Calculated minimum direct gaps for crystals that contain boron

The minimum direct gaps below were calculated for 12 crystals that contain boron with PBE+D3(BJ), using CP2K. Relaxation of the structures was done earlier with PBE, not with the method used here. The mean atomic mass follows from the formula alone and was not calculated.

\begin{tabular}{lrr}
\hline
crystal & minimum direct gap (eV) & mean atomic mass (u) \\
\hline
AlB2N3 (Imm2) & 3.318 & 15.10 \\
Na7LiB4O10 (P1) & 3.724 & 16.87 \\
KNa7B4O10 (P1) & 3.676 & 18.33 \\
Na7AgB4O10 (P1) & 2.725 & 21.46 \\
Al2B3P5 (R3m) & 1.361 & 24.13 \\
Ba2MgB6O12 (R-3) & 5.531 & 26.47 \\
Al5BP6 (Cm) & 1.218 & 27.63 \\
B4SbP3 (P-43m) & 0.953 & 32.24 \\
AlGa3B2P6 (Cm) & 1.471 & 36.97 \\
BAs (zinc blende) & 3.293 & 42.87 \\
AlIn3B2P6 (Cm) & 0.575 & 48.24 \\
B4Sb2AsP (P-42m) & 0.901 & 49.08 \\
\hline
\end{tabular}

Ba2MgB6O12 tops the table in minimum direct gap with 5.531 eV, while AlIn3B2P6 is at the bottom with 0.575 eV. A larger minimum direct gap tends to go with a lower mean atomic mass. One exception is Ba2MgB6O12 compared with AlB2N3: a larger minimum direct gap (5.531 eV against 3.318 eV), but a higher mean atomic mass (26.47 u against 15.10 u). Of the crystals, 6 contain phosphorus. Their mean minimum direct gap is 1.080 eV, against 3.711 eV for the others. Calculations like these leave open whether all the crystals can be made. Some of them exist only on paper.